Listed are 8 crystals of space group Pm that contain platinum with their lattice parameter a, lattice parameter b and density, as calculated with RPBE in SIESTA.

| crystal | a (Å) | b (Å) | density (g/cm³) |
|---|---|---|---|
| Ni2PdPtSi4 | 5.4654 | 3.46 | 7.818 |
| Al3Ga3Ni2Pt2 | 5.1468 | 4.20 | 8.385 |
| Co2Ni2PtSi3 | 5.7409 | 2.77 | 8.394 |
| Ni3PdPt4Si8 | 5.5068 | 3.50 | 9.235 |
| NiPdPt2Si4 | 5.5777 | 3.52 | 9.341 |
| NiPd3Pt4Si8 | 5.6351 | 3.53 | 9.454 |
| CoPd4PtSi3 | 6.4913 | 3.47 | 9.786 |
| PtIrSi | 6.2375 | 3.79 | 15.420 |

Where the density is higher, the lattice parameter a is mostly larger as well. One exception is NiPdPt2Si4 compared with Co2Ni2PtSi3: its density is higher (9.341 g/cm³ against 8.394 g/cm³), but its lattice parameter a is smaller (5.5777 Å against 5.7409 Å). Of the crystals listed, CoPd4PtSi3 has the largest lattice parameter a (6.4913 Å) and Al3Ga3Ni2Pt2 the smallest lattice parameter a (5.1468 Å).